# Table of band gap, formation energy and effective electron mass for crystals of space group Cm that contain carbon

Below are 7 crystals of space group Cm that contain carbon with their band gap, formation energy and effective electron mass, all computed with PBE using SIESTA 5.4.2.

\begin{tabular}{lrrr}
\hline
crystal & band gap (eV) & formation energy (eV/atom) & electron mass (mₑ) \\
\hline
NaLi2C3N3O3 & 4.7 & -0.98 & 0.65 \\
Na2LiC3N3O3 & 4.6 & -0.97 & 0.65 \\
Na3LiC2O6 & 3.9 & -1.74 & 0.67 \\
CaMgC4 & 2.1 & 0.24 & 0.50 \\
HfSi4C5 & 1.3 & -0.14 & 0.60 \\
Si4SnC5 & 1.0 & 0.02 & 0.30 \\
Si3Pb2C5 & 0.8 & 0.59 & 0.31 \\
\hline
\end{tabular}

A higher formation energy generally goes with a smaller effective electron mass here, though not in every case. The tendency fails for CaMgC4 compared with Si4SnC5. Its formation energy is higher (0.24 eV/atom against 0.02 eV/atom), but its effective electron mass is larger (0.50 mₑ against 0.30 mₑ).

As a rule, PBE underestimates band gaps compared with measurement.